## Calculated volume per atom, lattice parameter c and density of crystals of space group Cmc2_1

Calculated with CHGNet 0.3.0 in the chgnet package, the volume per atom, lattice parameter c and density of 16 crystals of space group Cmc2_1 are collected in the table below. From the formula alone follows the mean atomic mass, which is therefore not a calculated quantity.

```
crystal    volume per atom (Å³)  c (Å)  density (g/cm³)  mean atomic mass (u)
Al2InP3                   22.22   6.52              3.3                 43.62
LaTaN2F2                  15.21   6.23              7.0                 64.31
BaZnF4                    15.76   5.96              4.9                 46.45
MgSn2O3                   17.59   5.89              4.9                 51.62
SrMgF4                    13.94   5.69              3.7                 31.32
GaB2P3                    14.36   5.62              3.6                 30.71
MgZnCd2O4                 14.52   5.54              5.4                 47.31
Zn2CdO3                   13.76   5.41              5.9                 48.53
AlGaInN3                  12.59   5.32              5.6                 42.26
Al3PN2                    13.30   5.28              2.9                 23.32
MgZn2O3                   12.36   5.26              4.5                 33.84
MgCu2O3                   11.60   5.20              4.8                 33.23
WP2                       15.06   5.17              9.0                 81.93
Al2GaN3                   10.97   5.08              4.2                 27.62
Si2N2O                    12.18   4.90              2.7                 20.04
MgCd2O3                   14.52   4.79              5.7                 49.52
```

Crystals with a larger lattice parameter c mostly have a larger volume per atom as well. The tendency does not hold for AlGaInN3 and MgCd2O3. Of the two, AlGaInN3 has the larger lattice parameter c (5.32 Å against 4.79 Å), while its volume per atom is smaller: 12.59 Å³ against 14.52 Å³. Among these crystals, Al2InP3 has the largest lattice parameter c, at 6.52 Å, while MgCd2O3 has the smallest, at 4.79 Å.